We calculated the elastic constant C12 and elastic constant C33 of 13 crystals that contain tin using MACE-MPA-0 as implemented in MACE 0.3.16, and the results are collected in the following table.

| crystal | C12 (GPa) | C33 (GPa) |
|---|---|---|
| MgSnPb4Te6 (P-3m1) | 23 | 61.59 |
| MnSnSe3 (R3) | 25 | 50.84 |
| Sn3SeS2 (P-3m1) | 35 | 69.37 |
| TiSnPb2O6 (I4mm) | 49 | 74.02 |
| Si5Ge3Sn2 (R3m) | 49 | 134.19 |
| SrZrAg2Sn2 (R3m) | 50 | 99.03 |
| CdSnS2 (P4/mmm) | 51 | 90.29 |
| LiSn2BiO6 (P4/mmm) | 76 | 271.61 |
| BaSnTeO2 (P4/mmm) | 82 | 76.04 |
| BaSr2Sn3O9 (P-3m1) | 85 | 240.92 |
| LaSnB12 (P4/mmm) | 90 | 384.39 |
| AuPd3SnBi (P3m1) | 95 | 107.94 |
| HfZn2SnO6 (R3) | 108 | 174.11 |

The elastic constant C33 ranges from 50.84 GPa for MnSnSe3 to 384.39 GPa for LaSnB12. Across the table, the elastic constant C33 generally follows the elastic constant C12: where the elastic constant C12 is higher, the elastic constant C33 is usually higher too. This trend does not hold for every pair, however. Of BaSnTeO2 and Si5Ge3Sn2, BaSnTeO2 has the higher elastic constant C12 (82 GPa against 49 GPa), yet its elastic constant C33 (76.04 GPa) is lower than that of Si5Ge3Sn2 (134.19 GPa). Calculations of this kind do not show whether all of these crystals can be made, and some of them exist only on paper.